**Worked example: maximum atomic spin moment and maximum gap near the Fermi level of point defects in crystals that contain oxygen**

The values in the table are not measured but calculated: maximum atomic spin moment and maximum gap near the Fermi level for 8 point defects in crystals that contain oxygen, obtained with HSE06 in the unnamed plane-wave code. These calculations start from structures that had already been relaxed with r2SCAN.

```json
[
  {"crystal": "WO3", "crystal structure": "P4/nmm", "defect": "W vacancy, cell of 31 atoms", "max. spin moment of an atom (μB)": 2.16, "max. gap near the Fermi level (eV)": 0.49},
  {"crystal": "SnO2", "crystal structure": "I4_1/amd", "defect": "N-doped, cell of 30 atoms", "max. spin moment of an atom (μB)": 0.73, "max. gap near the Fermi level (eV)": 2.96},
  {"crystal": "Li2O", "crystal structure": "antifluorite", "defect": "H-doped, cell of 48 atoms", "max. spin moment of an atom (μB)": 0.02, "max. gap near the Fermi level (eV)": 6.27},
  {"crystal": "ThHf2O6", "crystal structure": "P-31m", "defect": "16.7% N", "max. spin moment of an atom (μB)": 0.66, "max. gap near the Fermi level (eV)": 2.67},
  {"crystal": "ScNbO4", "crystal structure": "P2/c", "defect": "Ge-doped, cell of 48 atoms", "max. spin moment of an atom (μB)": 0.39, "max. gap near the Fermi level (eV)": 3.87},
  {"crystal": "TaInO4", "crystal structure": "P2/c", "defect": "3.12% H", "max. spin moment of an atom (μB)": 0.15, "max. gap near the Fermi level (eV)": 4.16},
  {"crystal": "BaWO4", "crystal structure": "I4_1/a", "defect": "Rb-doped, cell of 24 atoms", "max. spin moment of an atom (μB)": 0.20, "max. gap near the Fermi level (eV)": 5.70},
  {"crystal": "ScHfTaO6", "crystal structure": "P4_2nm", "defect": "Sc vacancy, cell of 35 atoms", "max. spin moment of an atom (μB)": 0.52, "max. gap near the Fermi level (eV)": 2.69}
]
```

Here the maximum gap near the Fermi level and the maximum atomic spin moment tend to move in opposite directions. Check N-doped SnO2 and ThHf2O6 with 16.7% N for yourself. N-doped SnO2 has the larger maximum gap near the Fermi level (2.96 eV, against 2.67 eV for ThHf2O6 with 16.7% N), yet its maximum atomic spin moment (0.73 μB) is larger than that of ThHf2O6 with 16.7% N (0.66 μB).